## Calculated shear modulus, transverse speed of sound and bulk modulus of crystals of three elements

Listed below are the shear modulus, transverse speed of sound and bulk modulus of 8 crystals of three elements, as calculated with MACE-MPA-0+D3(BJ) using MACE. Mean atomic masses were obtained from the chemical formulas rather than from the calculations.

```
crystal,structure,shear modulus (GPa),mean atomic mass (u),transverse speed of sound (km/s),bulk modulus (GPa)
Te3SeO12,P-1,87.2,40.9,3.860,119.8
SrTiO3,R3m,75.8,36.7,3.873,142.1
TiSiC2,P3m1,69.6,25.0,4.400,181.9
HfGeO4,P2_1/m,42.2,52.5,2.332,91.0
NaAgO,P4/mmm,33.2,49.0,2.513,48.1
GeSb2O5,Cmc2_1,27.9,49.5,2.215,58.7
AuSbO4,C2/c,19.0,63.8,1.743,36.1
CsRbO2,Pmmm,6.4,62.6,1.236,24.1
```

The transverse speed of sound ranges from 1.236 km/s for CsRbO2 to 4.400 km/s for TiSiC2. Where the mean atomic mass is higher, the transverse speed of sound is mostly lower. One deviation from the trend is found when HfGeO4 is compared with GeSb2O5: with a higher mean atomic mass (52.5 u against 49.5 u), HfGeO4 nevertheless has a transverse speed of sound that is higher (2.332 km/s against 2.215 km/s).